# Computed values of Debye temperature, Poisson's ratio and Young's modulus: crystals that contain titanium

This table contains calculated Debye temperature, Poisson's ratio and Young's modulus for 8 crystals that contain titanium. Method: MACE-MPA-0. Program: MACE.

\begin{tabular}{lrrrr}
\hline
crystal & structure & elastic Debye temperature (K) & Poisson's ratio & Young's modulus (GPa) \\
\hline
Ti2NbVN4 & C2/m & 702 & 0.271 & 328.6 \\
Zr3Ti2N5 & C2/m & 652 & 0.283 & 322.2 \\
Hf2Ti2CN3 & Pmm2 & 621 & 0.245 & 418.3 \\
Ti2Mo2CN & Pm & 503 & 0.330 & 226.8 \\
TiZn3 & Cu3Au type & 410 & 0.274 & 159.3 \\
TiAlCoIr & Pmmm & 375 & 0.350 & 192.8 \\
TiPt2IrSi4 & Pm & 340 & 0.323 & 171.6 \\
TiNbPb2O6 & P4mm & 255 & 0.301 & 69.0 \\
\hline
\end{tabular}

Across the table, the Young's modulus ranges from 69.0 GPa for TiNbPb2O6 to 418.3 GPa for Hf2Ti2CN3. Where the Debye temperature is higher, the Young's modulus is mostly higher as well. An exception is Ti2NbVN4: its Debye temperature is higher than that of Hf2Ti2CN3 (702 K against 621 K), but its Young's modulus is lower (328.6 GPa against 418.3 GPa). Mean Young's modulus: 324.0 GPa for the 4 crystals that contain nitrogen, 148.2 GPa for the rest.